A look at the net spin moments per atom of crystals of space group Cm

For this comparison I took 14 crystals of space group Cm and calculated their net spin moments per atom with PBEsol, using VASP 6.6.1. Before these calculations, I had relaxed the crystal structures with PBE. Unlike the other values, the mean atomic mass comes straight from the chemical formula.

<table>
<tr><th>crystal</th><th>net moment per atom (μB)</th><th>mean atomic mass (u)</th></tr>
<tr><td>FeCoNi4B6</td><td>0.049</td><td>34.5</td></tr>
<tr><td>FeCo2NiB2</td><td>0.671</td><td>42.3</td></tr>
<tr><td>Ti2Nb3VN6</td><td>0.000</td><td>42.5</td></tr>
<tr><td>Ti2Nb3CrN6</td><td>0.155</td><td>42.5</td></tr>
<tr><td>MgCd2Co3O6</td><td>0.757</td><td>43.5</td></tr>
<tr><td>MgMnSeO</td><td>0.000</td><td>43.6</td></tr>
<tr><td>Mn2PCl</td><td>0.000</td><td>44.1</td></tr>
<tr><td>Mn2PBr</td><td>0.000</td><td>55.2</td></tr>
<tr><td>ZnCrSeS</td><td>0.000</td><td>57.1</td></tr>
<tr><td>ZnFeSeS</td><td>0.000</td><td>58.1</td></tr>
<tr><td>Co5Ir3Si8</td><td>0.034</td><td>68.5</td></tr>
<tr><td>Co2CuRu</td><td>0.869</td><td>70.6</td></tr>
<tr><td>CrW2N3</td><td>0.326</td><td>76.9</td></tr>
<tr><td>FeNiPt</td><td>1.284</td><td>103.2</td></tr>
</table>

In this table I find no clear connection between the net spin moment per atom and the mean atomic mass.